Listed below are 6 films that contain silicon with their ionisation energy and minimum direct gap. These are calculated values, obtained with HSE06 in VASP 6.6.1. The calculations used crystal structures that had previously been relaxed with r2SCAN.

| crystal | crystal structure | film | ionisation energy (eV) | minimum direct gap (eV) |
|---|---|---|---|---|
| SiC(10-10) | wurtzite | 10.7 Å, H-capped | 5.6 | 4.09 |
| CuSi2N3(110) | Cmc2_1 | 14.2 Å | 5.5 | 3.51 |
| Si2Ge3Sn(100) | Pmn2_1 | 6.1 Å, H-capped | 5.1 | 2.15 |
| TiSiC2(11-20) | P3m1 | 9.7 Å | 4.6 | 1.75 |
| Si5Sn(010) | Imm2 | 11.9 Å, H-capped | 4.6 | 1.22 |
| Ba2Si(111) | antifluorite | 13.9 Å | 2.2 | 0.70 |

In the table, SiC(10-10) has the highest ionisation energy and Ba2Si(111) the lowest ionisation energy, with values of 5.6 eV and 2.2 eV respectively. There is a general tendency for the minimum direct gap to be larger where the ionisation energy is higher.